### Density and band gap across crystals that contain zinc

Here we collect 12 crystals that contain zinc. For each, the density and band gap were calculated with rev-vdW-DF2, using VASP.

| crystal | structure | density (g/cm³) | band gap (eV) |
|---|---|---|---|
| HfZn2 | cubic Laves | 10.60 | 0.000 |
| ZnCd2O3 | P4mm | 7.24 | 0.000 |
| ScZnTlC2 | P-4m2 | 6.65 | 0.000 |
| YZn2 | cubic Laves | 6.47 | 0.000 |
| Zn2PbTe3 | P3m1 | 5.88 | 0.690 |
| ZnGe2SnO4 | I4mm | 5.48 | 0.780 |
| ZnCdPBr | R3m | 5.33 | 0.000 |
| ZnGeO3 | R3m | 5.20 | 0.000 |
| MgZnTe2 | Amm2 | 5.14 | 0.000 |
| Zn5Sn3TeSe7 | Pm | 5.12 | 1.238 |
| ZnCl2 | C2/m | 3.55 | 4.023 |
| Y4MgZnS8 | F-43m | 3.48 | 1.114 |

Crystals with a higher density mostly have a smaller band gap, although this is a tendency rather than a strict rule. Compare Zn2PbTe3 with MgZnTe2. Although the density of Zn2PbTe3 (5.88 g/cm³) is higher than that of MgZnTe2 (5.14 g/cm³), the band gap of Zn2PbTe3 (0.690 eV) is larger than that of MgZnTe2 (0.000 eV). Likewise, ZnGe2SnO4 and ZnGeO3 do not follow the tendency. With 5.48 g/cm³, the density of ZnGe2SnO4 is higher than the 5.20 g/cm³ of ZnGeO3, but its band gap of 0.780 eV is larger than the 0.000 eV found for ZnGeO3. Among these crystals, HfZn2 has the highest density, at 10.60 g/cm³, and Y4MgZnS8 the lowest density, at 3.48 g/cm³.